Using VASP and PBE0, we calculated the lattice parameter a and density of 9 crystals with the bcc structure, and the table that follows lists them for each crystal.

| crystal | a (Å) | density (g/cm³) |
|---|---|---|
| Al | 3.223 | 2.7 |
| Pd | 3.101 | 11.9 |
| Hf | 3.518 | 13.6 |
| Ti | 3.255 | 4.6 |
| Au | 3.281 | 18.5 |
| Zr | 3.556 | 6.7 |
| Sn | 3.833 | 7.0 |
| Ta | 3.319 | 16.4 |
| W | 3.153 | 19.5 |

As for the lattice parameter a, the two ends of the range are marked by Sn with 3.833 Å and by Pd with 3.101 Å. For this set of crystals, the lattice parameter a neither rises nor falls in any recognisable way with the density.